Calculated density and volume per atom of crystals of two elements

The table below lists the density and volume per atom of 14 crystals of two elements, all calculated with SevenNet-0 in SevenNet 0.13.0.

\begin{tabular}{lrr}
\hline
crystal & density (g/cm³) & volume per atom (Å³) \\
\hline
Fe3Co (Cmmm) & 8.373 & 11.2 \\
HfO2 (Pbca) & 10.000 & 11.7 \\
CrSi2 (I4/mmm) & 5.020 & 11.9 \\
Co3Pt (Cu3Au type) & 12.665 & 12.2 \\
Cu3Sn (Cu3Au type) & 8.867 & 14.5 \\
RhGe (P2\_13) & 9.673 & 15.1 \\
GaMo3 (Pm-3n) & 9.604 & 15.5 \\
Co3Sn2 (R-3m) & 8.893 & 15.5 \\
Ti3Cu (Cu3Au type) & 5.487 & 15.7 \\
NbP (WC type) & 6.334 & 16.2 \\
NbP2 (C2/m) & 5.265 & 16.3 \\
SiO2 (C2) & 1.900 & 17.5 \\
KZn2 (cubic Laves) & 3.946 & 23.8 \\
MgTe (wurtzite) & 3.648 & 34.6 \\
\hline
\end{tabular}

The density and the volume per atom broadly move in opposite directions: where the density is higher, the volume per atom is usually smaller. Among the departures from this tendency is GaMo3. Its density of 9.604 g/cm³ exceeds the 5.020 g/cm³ of CrSi2, whereas its volume per atom (15.5 Å³) is larger than the 11.9 Å³ found for CrSi2.

Comparing GaMo3 with CrSi2, the larger volume per atom of GaMo3 would by itself lower its density. Its mean atomic mass of 89.4 u, however, exceeds the 36.1 u of CrSi2, and since density is the ratio of the two, GaMo3 ends up the denser. In terms of volume per atom, the table spans from Fe3Co, at 11.2 Å³, up to MgTe, at 34.6 Å³.